### Table of lattice parameters a for crystals with the zinc-blende structure

The table lists the lattice parameters a of 8 crystals with the zinc-blende structure, calculated with PBEsol in VASP. The mean atomic mass column is derived from the formula, not from the calculations.

```
crystal  a (Å)  mean atomic mass (u)
PbO      5.572                 111.6
PbTe     7.207                 167.4
PbSe     6.783                 143.1
MoSe     5.586                  87.5
PbS      6.544                 119.6
InAs     6.091                  94.9
WC       4.667                  97.9
CaO      5.189                  28.0
```

- Where the mean atomic mass is higher, the lattice parameter a is usually larger too, although the relation is not strict.
- PbO does not follow this pattern: its mean atomic mass is higher than that of InAs (111.6 u against 94.9 u), yet its lattice parameter a is smaller (5.572 Å against 6.091 Å).
- Along the series PbO 5.572 Å, PbS 6.544 Å, PbSe 6.783 Å, PbTe 7.207 Å, in which one element is replaced by the next down its group, the lattice parameter a rises at each step.